**Density, formation energy and mean nearest-neighbour distance for a set of crystals of space group R3m that contain phosphorus**

Calculations with r2SCAN, carried out in VASP, give the density, formation energy and mean nearest-neighbour distance of the 14 crystals of space group R3m that contain phosphorus listed below. Derived from the formula alone, the mean atomic mass is not a calculated result.

```
crystal      mean atomic mass (u)  density (g/cm³)  formation energy (eV/atom)  mean nearest-neighbour distance (Å)
Al4InP4N                    36.07            3.104                     -0.5859                                2.248
Al7As3P4                    38.40            2.969                     -0.6905                                2.393
AlGa4P5                     46.07            3.773                     -0.5655                                2.360
AlGa3InP5                   50.58            3.938                     -0.5097                                2.375
AsP                         52.95            4.459                      0.0904                                2.416
Ga5SbP2N2                   56.03            5.151                     -0.1414                                2.157
Al3InSb2P2                  62.65            3.984                     -0.3717                                2.484
Ga7Sb2P5                    63.32            4.665                     -0.3615                                2.393
Al2Ga5Sb4P3                 70.18            4.636                     -0.3083                                2.479
In5SbP2N2                   78.58            5.682                      0.0034                                2.357
GaIn6As6P                   88.51            5.382                     -0.3724                                2.589
In7As6P                     91.73            5.420                     -0.3845                                2.625
In7Sb3P4                    92.35            5.175                     -0.2549                                2.627
In4Sb2PN                    93.47            5.649                      0.0186                                2.509
```

On the whole, a higher mean atomic mass goes with a larger mean nearest-neighbour distance in this table. In5SbP2N2 and AsP run against this tendency: the mean atomic mass of In5SbP2N2 is higher (78.58 u against 52.95 u), yet its mean nearest-neighbour distance is smaller (2.357 Å against 2.416 Å). Of all the entries, In7Sb3P4 reaches the largest mean nearest-neighbour distance and Ga5SbP2N2 the smallest mean nearest-neighbour distance, at 2.627 Å and 2.157 Å respectively.